### Films with (001) faces that contain oxygen: calculated mean nearest-neighbour distance, band gap and surface energy

The following table summarises the mean nearest-neighbour distance, band gap and surface energy obtained so far for 7 films with (001) faces that contain oxygen. Every value comes from a calculation with LDA, run in the unnamed code.

```
crystal,crystal structure,film,mean nearest-neighbour distance (Å),band gap (eV),surface energy (J/m²)
Ba2IrO4(001),I4/mmm,19.6 Å,2.177,0.00,0.562
CaMoO4(001),I4_1/a,11.1 Å,1.860,3.29,0.654
LaYO3(001),C2/m,17.2 Å,2.250,3.58,0.928
MnMoO4(001),P2/c,4.7 Å,1.837,0.00,1.317
TiO2(001),rutile,5.8 Å,1.778,2.75,1.353
Ga2O3(001),C2/m,22.3 Å,1.836,1.26,1.465
SiO2(001),rutile,9.4 Å,1.705,2.58,3.191
```

There is a general tendency for the mean nearest-neighbour distance to be smaller where the surface energy is higher, even if not every crystal follows it. The comparison between LaYO3(001) and Ba2IrO4(001) runs the other way. Although the surface energy of LaYO3(001) is higher, at 0.928 J/m² against 0.562 J/m², its mean nearest-neighbour distance is larger, at 2.250 Å against 2.177 Å. Among these crystals, SiO2(001) has the highest surface energy, at 3.191 J/m², while Ba2IrO4(001) has the lowest, at 0.562 J/m².